## Table of change in volume per atom, maximum gap near the Fermi level and substitution energy for lead-doped crystals that contain oxygen

The table below lists the change in volume per atom, maximum gap near the Fermi level and substitution energy of 13 lead-doped crystals that contain oxygen, as calculated with r2SCAN in the unnamed plane-wave code.

```
crystal,crystal structure,defect,change in volume (%),max. gap near the Fermi level (eV),substitution energy (eV)
Sr2NbAlO6,Fm-3m,"Pb-doped, cell of 40 atoms",5.59,1.99,9.112
AlAgO2,Pna2_1,"Pb-doped, cell of 32 atoms",4.41,1.31,7.029
MgO2,Pa-3,"Pb-doped, cell of 48 atoms",4.12,3.06,5.386
Lu3GaO6,R-3,"Pb-doped, cell of 40 atoms",3.89,1.93,4.758
ScTaO4,P2/c,"Pb-doped, cell of 24 atoms",3.62,2.34,8.154
Sc2O3,C2/m,"Pb-doped, cell of 30 atoms",3.18,1.55,8.553
ScB3O6,C2,"Pb-doped, cell of 40 atoms",1.85,3.12,7.622
Ba2SnO4,I4/mmm,"Pb-doped, cell of 35 atoms",1.58,2.79,2.791
Ca2SnO4,Pbam,"Pb-doped, cell of 28 atoms",1.48,2.84,2.596
In2O3,R3m,"Pb-doped, cell of 35 atoms",1.46,0.67,2.586
Y2O3,Ia-3,"Pb-doped, cell of 40 atoms",0.77,2.93,7.734
BaCaTi2O6,Amm2,"Pb-doped, cell of 40 atoms",-0.45,2.66,4.347
Ba3MoO6,C2/m,"Pb-doped, cell of 40 atoms",-1.13,1.69,3.561
```

Pb-doped ScB3O6 shows the largest maximum gap near the Fermi level in the table (3.12 eV), while the smallest belongs to Pb-doped In2O3 (0.67 eV). For this set, the maximum gap near the Fermi level and the substitution energy appear to be unrelated. All defects considered are neutral. Their energies are given for atoms exchanged with the pure elements.